### Calculated maximum shift of a host atom, defect formation energy and maximum gap near the Fermi level for copper interstitials

The following table covers 13 copper interstitials. It shows their calculated maximum shift of a host atom, defect formation energy and maximum gap near the Fermi level, obtained with rev-vdW-DF2 in VASP 6.6.1.

\begin{tabular}{lrrrrr}
\hline
crystal & crystal structure & defect & max. shift of a host atom (Å) & defect formation energy (eV) & max. gap near the Fermi level (eV) \\
\hline
MgCl2 & CdI2 type & Cu interstitial, cell of 28 atoms & 0.1 & 4.048 & 2.14 \\
WMoS4 & P-6m2 & Cu interstitial, cell of 25 atoms & 0.2 & 1.509 & 0.61 \\
Pb2SeS & P4/nmm & Cu interstitial, cell of 33 atoms & 0.2 & 1.200 & 0.27 \\
SnPb2O3 & P2\_1/m & Cu interstitial, cell of 25 atoms & 0.2 & 2.043 & 0.31 \\
PbBi2Te4 & R-3m & Cu interstitial, cell of 29 atoms & 0.3 & 0.933 & 0.47 \\
WO2 & P6\_3/mmc & Cu interstitial, cell of 25 atoms & 0.8 & 2.985 & 1.02 \\
HfSnSe4 & P-3m1 & Cu interstitial, cell of 25 atoms & 0.2 & 0.314 & 0.25 \\
Mg3ICl5 & P31m & Cu interstitial, cell of 28 atoms & 0.3 & 3.486 & 1.48 \\
Sc2Ge2Te5 & P-3m1 & Cu interstitial, cell of 37 atoms & 0.1 & 0.665 & 0.56 \\
WMoSe2S2 & P3m1 & Cu interstitial, cell of 25 atoms & 0.2 & 1.200 & 0.54 \\
WMo3Se7S & P3m1 & Cu interstitial, cell of 37 atoms & 0.2 & 1.445 & 0.40 \\
WS2 & P6\_3/mmc & Cu interstitial, cell of 25 atoms & 0.2 & 1.759 & 0.68 \\
MoS2 & P6\_3/mmc & Cu interstitial, cell of 25 atoms & 0.2 & 1.383 & 0.57 \\
\hline
\end{tabular}

- The Cu interstitial in MgCl2 has the largest maximum gap near the Fermi level in the table, 2.14 eV. At the other end, the Cu interstitial in HfSnSe4 has the smallest maximum gap near the Fermi level, 0.25 eV.
- For most crystals here, the maximum gap near the Fermi level and the defect formation energy change in the same direction. A larger maximum gap near the Fermi level usually comes with a higher defect formation energy.
- Not every pair fits. Compare the Cu interstitial in Sc2Ge2Te5 (maximum gap near the Fermi level 0.56 eV, defect formation energy 0.665 eV) with the Cu interstitial in SnPb2O3 (maximum gap near the Fermi level 0.31 eV, defect formation energy 2.043 eV). The maximum gap near the Fermi level is larger for the Cu interstitial in Sc2Ge2Te5, and yet the defect formation energy is lower.
- For the maximum gap near the Fermi level, a mean of 0.36 eV holds for the 4 crystals that contain selenium, and a mean of 0.87 eV for the others.

The defects have no charge. When atoms are added or removed, they are exchanged with the pure elements, and the energies are given on that basis.